For 7 crystals that contain nitrogen, the effective electron mass and band gap were calculated with LDA using Elk, and the values are given below. Relaxation of the crystal structures was carried out earlier with PBE.

\begin{tabular}{lrrr}
\hline
crystal & structure & electron mass (mₑ) & band gap (eV) \\
\hline
YBe2N2Cl & P-6m2 & 1.0 & 0.9 \\
ScInN2 & R-3m & 0.7 & 1.8 \\
ScAlInN3 & P3m1 & 0.5 & 1.6 \\
YAlInN3 & P3m1 & 0.4 & 1.5 \\
Y2ScInN4 & Pmmm & 0.2 & 0.6 \\
YInN2 & P3m1 & 0.1 & 0.5 \\
ScInN2 & P4/mmm & 0.1 & 0.3 \\
\hline
\end{tabular}

A tendency is seen for the effective electron mass to rise with the band gap: a larger band gap mostly goes with a larger effective electron mass. An exception is found in ScAlInN3 and YBe2N2Cl: the band gap of ScAlInN3 is larger (1.6 eV against 0.9 eV), yet its effective electron mass is smaller (0.5 mₑ against 1.0 mₑ).